Computed band gap and elastic constant C44 of crystals that contain magnesium

Below are r2SCAN values of band gap and elastic constant C44 for 15 crystals that contain magnesium, obtained with the unnamed plane-wave code.

| crystal | band gap (eV) | C44 (GPa) |
|---|---|---|
| MgZnCdTe3 (P3m1) | 1.55 | 13.7 |
| MgGeN2 (P3m1) | 0.64 | 60.4 |
| MgSn2Bi2 (R-3m) | 0.00 | 23.5 |
| LaMg2Ge2 (P-3m1) | 0.00 | 33.3 |
| MgHfO3 (P4/mbm) | 2.74 | 16.1 |
| LiMgSb (P4/nmm) | 0.00 | 36.5 |
| MgCu2 (P6/mmm) | 0.00 | 31.4 |
| Mg2Sn (antifluorite) | 0.20 | 39.5 |
| LaMg7 (P4/mmm) | 0.00 | 38.8 |
| SrMg2Si2 (P-3m1) | 0.00 | 23.0 |
| Mg2Si (antifluorite) | 0.45 | 50.3 |
| MgRh2O4 (spinel) | 1.59 | 69.0 |
| MgZn2Te3 (P3m1) | 1.88 | 16.3 |
| Mg2GaAgSe4 (I-42m) | 2.00 | 24.6 |
| Mg4HfSiO8 (F-43m) | 5.18 | 86.7 |

Here the band gap does not follow the elastic constant C44 in any evident way. Averaged over the 3 crystals that contain oxygen, the elastic constant C44 is 57.3 GPa. The remaining crystals average 32.6 GPa.